Density, band gap and lattice parameter a across crystals of space group P-43m that contain antimony

Here are 12 crystals of space group P-43m that contain antimony with their density, band gap and lattice parameter a. The values come from LAK calculations run in VASP.

```
crystal      density (g/cm³)  band gap (eV)   a (Å)
In4SbAs3                5.27           0.00  6.3338
Zr4CoIr3Sb4             9.73           1.48  6.3321
Hf4CoIr3Sb4            12.27           1.46  6.2877
In4Sb3N                 5.61           0.00  6.2852
Al3GaSb4                4.31           0.83  6.2651
AlGa3Sb4                4.89           0.53  6.2611
In4SbP3                 4.79           0.57  6.1597
Al4Sb3As                3.94           1.23  6.1337
Ti4CoIr3Sb4             9.49           1.21  6.1264
Al4SbAs3                3.74           1.42  5.8673
Ga4Sb3N                 5.47           0.00  5.8471
Al3SbN4                 4.30           0.00  4.6409
```

Lattice parameter a and band gap show no clear connection in this set of crystals. The series Ti4CoIr3Sb4 1.21 eV, Zr4CoIr3Sb4 1.48 eV, Hf4CoIr3Sb4 1.46 eV swaps one element for the next one down the group, but the band gap follows no steady trend. For the 3 crystals that contain nitrogen, the band gap averages 0.00 eV. The others average 0.97 eV.